For 16 crystals of space group R-3m, we calculated the Sommerfeld coefficient and maximum lasting d-shell moment with PBEsol+DMFT, using w2dynamics 1.1.5 on the bands of Quantum ESPRESSO 7.5, and collect the results in the following table. The crystal structures were relaxed beforehand, with r2SCAN. The calculations assume a paramagnet at 600 K. The mean atomic mass comes straight from the formula. It is not an output of the calculations.

| crystal | Sommerfeld coefficient γ (mJ/(K²·mol of atoms)) | max. lasting moment of a d shell (μB) | mean atomic mass (u) |
|---|---|---|---|
| Ta2Al3Ni | 1.2 | 0.1 | 83.59 |
| MoB2 | 0.8 | 0.1 | 39.19 |
| Nb2AlC | 1.4 | 0.1 | 56.20 |
| TiZnH6 | 0.9 | 0.2 | 14.91 |
| Fe4C3O | 9.1 | 1.3 | 34.43 |
| TiAlN2 | 0.9 | 0.1 | 25.72 |
| NbB2 | 0.3 | 0.1 | 38.18 |
| AgPd | 0.6 | 0.0 | 107.15 |
| Nb2GaC | 1.2 | 0.1 | 66.89 |
| MoGeO2 | 0.8 | 0.1 | 50.14 |
| NbIn | 2.0 | 0.1 | 103.86 |
| Co3CuPd4O8 | 3.7 | 1.8 | 49.63 |
| CoNi2RuSi8 | 0.6 | 0.0 | 41.84 |
| TaVC2 | 1.1 | 0.2 | 63.98 |
| PdRhO2 | 0.5 | 0.1 | 60.33 |
| PdRuO2 | 3.0 | 0.4 | 59.87 |

The Sommerfeld coefficient and the maximum lasting d-shell moment tend to rise together in this table. A crystal with a larger Sommerfeld coefficient will most often have a larger maximum lasting d-shell moment. A few may break the pattern. Here is a case that breaks the rule. NbIn has a Sommerfeld coefficient of 2.0 mJ/(K²·mol of atoms), TiZnH6 one of 0.9 mJ/(K²·mol of atoms). So the Sommerfeld coefficient is larger for NbIn. Its maximum lasting d-shell moment is 0.1 μB, though, and that is smaller than 0.2 μB for TiZnH6. Which crystal has the largest Sommerfeld coefficient? It is Fe4C3O, at 9.1 mJ/(K²·mol of atoms). The smallest belongs to NbB2, at 0.3 mJ/(K²·mol of atoms).